**Comparison of band gap, electron affinity and ionisation energy across sheets that contain selenium**

For 9 sheets that contain selenium, the band gap, electron affinity and ionisation energy were calculated with rVV10, using VASP, and the results are collected in the following table. The crystal structures had been relaxed with PBE+D3(BJ) before these calculations were made.

```
crystal	form	band gap (eV)	electron affinity (eV)	ionisation energy (eV)
Sn3Se2S4	single layer	0.893	5.326	6.2
Hf3SeS5	single layer	0.962	5.177	6.1
ZnCd3Se4	single layer	1.851	4.286	6.1
Hf2SeS3	single layer	0.834	5.213	6.0
GaInSe2	single layer	1.626	4.402	6.0
GaInSeS	single layer	1.224	4.709	5.9
GeSnSe4	single layer	0.151	5.647	5.8
HfSe2	4 layers	0.328	5.179	5.5
MoSe2	single layer	1.570	3.841	5.4
```

As a rule, though not without exceptions, the electron affinity is smaller for those crystals whose band gap is larger. An exception to this is found in Sn3Se2S4 and HfSe2. The band gap of Sn3Se2S4 is larger (0.893 eV against 0.328 eV), yet its electron affinity is larger, at 5.326 eV compared with 5.179 eV. The largest band gap in the table is found for ZnCd3Se4, at 1.851 eV, and the smallest band gap for GeSnSe4, at 0.151 eV. The table may be divided into the 3 crystals that contain hafnium and the others. The mean band gap is 0.708 eV in the first group and 1.219 eV in the second.